## Shear modulus, minimum optical phonon frequency, elastic constant C12 and elastic constant C44 of crystals of four elements

The table below lists the shear modulus, minimum optical phonon frequency, elastic constant C12 and elastic constant C44 of 8 crystals of four elements, all calculated with PET-OMat-S in UPET.

```
crystal             shear modulus (GPa)  min. optical phonon at Γ (cm⁻¹)  C12 (GPa)  C44 (GPa)
HfCrCN (P3m1)                    183.07                              193      147.1     162.91
Ti4AlInC2 (P-6m2)                 97.97                               75       74.4      87.59
TiGaNiRu (P4mm)                   77.61                              151      138.4      69.36
Hf4In2BO (P-3m1)                  52.33                               41       65.5      60.04
CoPtSi2Ge2 (R-3m)                 32.08                               68      100.2      33.91
NaScNi4Si2 (P-6m2)                40.98                               71       80.2      26.25
YMgAuPb (F-43m)                   16.80                               56       54.6      16.20
LaFeBiO (P4/nmm)                  20.85                               35       74.2      13.74
```

On the whole, minimum optical phonon frequency goes up with elastic constant C44: where the elastic constant C44 is higher, the minimum optical phonon frequency tends to be higher too. This does not hold for Hf4In2BO and NaScNi4Si2, though: the elastic constant C44 of Hf4In2BO is higher (60.04 GPa compared with 26.25 GPa), yet its minimum optical phonon frequency is lower than that of NaScNi4Si2 (41 cm⁻¹ compared with 71 cm⁻¹). Of all the crystals here, LaFeBiO has the lowest minimum optical phonon frequency, 35 cm⁻¹, and HfCrCN the highest, 193 cm⁻¹.